The following table collects maximum shift of a host atom, outward shift of the neighbours and defect formation energy for 12 arsenic vacancies. These are calculated values, obtained with SevenNet-l3i5+D3(BJ) using SevenNet 0.13.0.

| crystal | crystal structure | defect | max. shift of a host atom (Å) | mean outward shift of neighbours (Å) | defect formation energy (eV) |
|---|---|---|---|---|---|
| InAs | zinc blende | As vacancy, cell of 31 atoms | 0.62 | -0.62 | 1.68 |
| In3SbAs2 | P3m1 | As vacancy (site 1 of 4), cell of 35 atoms | 0.91 | -0.52 | 1.91 |
| In3AsP2 | I-4m2 | As vacancy, cell of 29 atoms | 0.53 | -0.51 | 1.98 |
| Al3SbAs2 | P3m1 | As vacancy (site 4 of 4), cell of 35 atoms | 1.43 | -0.49 | 2.90 |
| Ga6As5P | P3m1 | As vacancy (site 5 of 5), cell of 35 atoms | 0.96 | -0.47 | 2.60 |
| GaAlAs2 | R3m | As vacancy (next to 3 Al and 1 Ga), cell of 27 atoms | 0.62 | -0.44 | 3.31 |
| AlGa6As7 | R3m | As vacancy (site 6 of 7), cell of 41 atoms | 0.78 | -0.43 | 2.65 |
| Ga4In2SbAs5 | P3m1 | As vacancy (site 1 of 5), cell of 35 atoms | 1.16 | -0.42 | 2.72 |
| Al2AsP | P-4m2 | As vacancy, cell of 31 atoms | 0.44 | -0.41 | 3.62 |
| Al2Ga2SbAs3 | R3m | As vacancy (next to 4 Al), cell of 31 atoms | 0.72 | -0.41 | 3.48 |
| AlGa7As8 | Pm | As vacancy (site 5 of 6), cell of 31 atoms | 0.87 | -0.38 | 2.71 |
| B5SbAs4 | R3m | As vacancy (site 2 of 4), cell of 29 atoms | 0.07 | 0.04 | 3.85 |

Among the crystals in the table, the As vacancy in B5SbAs4 has the highest defect formation energy (3.85 eV), and the As vacancy in InAs has the lowest defect formation energy (1.68 eV). If we compare the defect formation energy with the outward shift of the neighbours, we see a general tendency for a higher defect formation energy to come with a larger outward shift of the neighbours.

The tendency is not without exceptions. Compare the As vacancy in Al3SbAs2 with the As vacancy in AlGa6As7: the defect formation energy of the As vacancy in Al3SbAs2, 2.90 eV, is higher than the 2.65 eV of the As vacancy in AlGa6As7, and yet the outward shift of the neighbours of the As vacancy in Al3SbAs2, -0.49 Å, is smaller than that of the As vacancy in AlGa6As7, -0.43 Å. Among the crystals, 4 contain indium. Their mean defect formation energy is 2.07 eV, against 3.14 eV for the other crystals.

These energies describe neutral defects, where any added or removed atoms are exchanged with the pure elements.